Calculations with PBE in GPAW 26.7.0 gave the density of states near the Fermi level and work function shown here for 6 films with (11-20) faces that contain platinum. The crystal structures were relaxed beforehand with PBEsol.

| crystal | crystal structure | film | DOS within 0.2 eV of the Fermi level (states/eV per atom) | work function (eV) |
|---|---|---|---|---|
| Li2Pt(11-20) | P6/mmm | 12.5 Å | 0.259 | 3.511 |
| PtSb2(11-20) | P-3m1 | 7.9 Å | 0.637 | 4.558 |
| Al3CuPt(11-20) | P3m1 | 6.3 Å | 0.331 | 4.582 |
| CoCuPt(11-20) | P3m1 | 5.3 Å | 1.004 | 4.636 |
| AuPt(11-20) | WC type | 7.0 Å | 0.692 | 5.052 |
| Au5Pd3Pt2(11-20) | – | 7 Å, Pt at the surface | 0.903 | 5.066 |

The table shows a tendency for the work function to be larger in crystals whose density of states near the Fermi level is higher. An exception is PtSb2(11-20): its density of states near the Fermi level is higher than that of Al3CuPt(11-20) (0.637 states/eV per atom against 0.331 states/eV per atom), but its work function is smaller (4.558 eV against 4.582 eV).